**Density and mean nearest-neighbour distance for a set of crystals of two elements**

Below are the density and mean nearest-neighbour distance of 11 crystals of two elements. The values are results of PET-OMAD-S+D3(BJ) calculations carried out with UPET 0.3.1. Values of the mean atomic mass follow from the composition and were not obtained from the calculations.

| crystal | structure | mean atomic mass (u) | density (g/cm³) | mean nearest-neighbour distance (Å) |
|---|---|---|---|---|
| AgBr | wurtzite | 93.9 | 5.61 | 2.6175 |
| BaS | rock salt | 84.7 | 4.57 | 3.1328 |
| Ta2O5 | Pmm2 | 63.1 | 8.57 | 1.9240 |
| SnO2 | Pbca | 50.2 | 6.65 | 2.0423 |
| ZnCl2 | P4_2/nmc | 45.4 | 3.34 | 2.2594 |
| ZrO2 | P4_2/nmc | 41.1 | 6.28 | 2.0689 |
| ZnO | rock salt | 40.7 | 7.10 | 2.1189 |
| GeO2 | P3_121 | 34.9 | 4.43 | 1.7502 |
| GeO2 | Pccn | 34.9 | 3.66 | 1.7291 |
| GeO2 | P6_222 | 34.9 | 3.57 | 1.7339 |
| CO2 | C2/c | 14.7 | 3.19 | 1.3708 |

The mean nearest-neighbour distance and the mean atomic mass tend to increase together: crystals with a larger mean nearest-neighbour distance mostly have a higher mean atomic mass. The trend is broken by ZnO and Ta2O5. With 2.1189 Å, ZnO has a larger mean nearest-neighbour distance than Ta2O5 with 1.9240 Å, but the mean atomic mass of ZnO (40.7 u) is lower than that of Ta2O5 (63.1 u). The largest mean nearest-neighbour distance in the table is that of BaS, 3.1328 Å, and the smallest is that of CO2, 1.3708 Å.